Calculated Fermi velocity and density of states near the Fermi level of crystals that contain nitrogen

The table below gives Fermi velocity and density of states near the Fermi level for 10 crystals that contain nitrogen, calculated with revPBE using Quantum ESPRESSO. All crystal structures were first relaxed with PBE, and the calculations were then done on those structures. The column with the mean atomic mass was not calculated. It is simply worked out from the chemical formula.

```
crystal    structure  mean atomic mass (u)  mean Fermi velocity (×10⁵ m/s)  DOS within 0.2 eV of the Fermi level (states/eV per atom)
HfN        rock salt                    96                          10.581                                                        0.3
NbN        rock salt                    53                           8.621                                                        0.5
WMoN2          P-3m1                    77                           7.231                                                        0.5
ZrWN2          P-6m2                    76                           6.165                                                        0.4
ZrTaN2         P-6m2                    75                           6.075                                                        0.5
NbN        NiAs type                    53                           4.473                                                        0.2
ZrMoN2         P-6m2                    54                           4.445                                                        0.4
ZrCrN2         P-6m2                    43                           4.110                                                        0.4
NbN      zinc blende                    53                           3.738                                                        0.7
NbN         wurtzite                    53                           3.245                                                        0.3
```

Across the table, a higher Fermi velocity tends to go with a higher mean atomic mass. NbN (rock salt) and ZrTaN2 go against this tendency. NbN (rock salt) has the higher Fermi velocity of the two (8.621 ×10⁵ m/s against 6.075 ×10⁵ m/s), yet its mean atomic mass (53 u) is lower than that of ZrTaN2 (75 u). HfN has the highest Fermi velocity in the table, at 10.581 ×10⁵ m/s. The lowest Fermi velocity belongs to NbN (wurtzite), at 3.245 ×10⁵ m/s. Moving one element down a group of the periodic table while keeping the rest fixed gives ZrCrN2 4.110 ×10⁵ m/s, ZrMoN2 4.445 ×10⁵ m/s, ZrWN2 6.165 ×10⁵ m/s. The Fermi velocity grows at every step.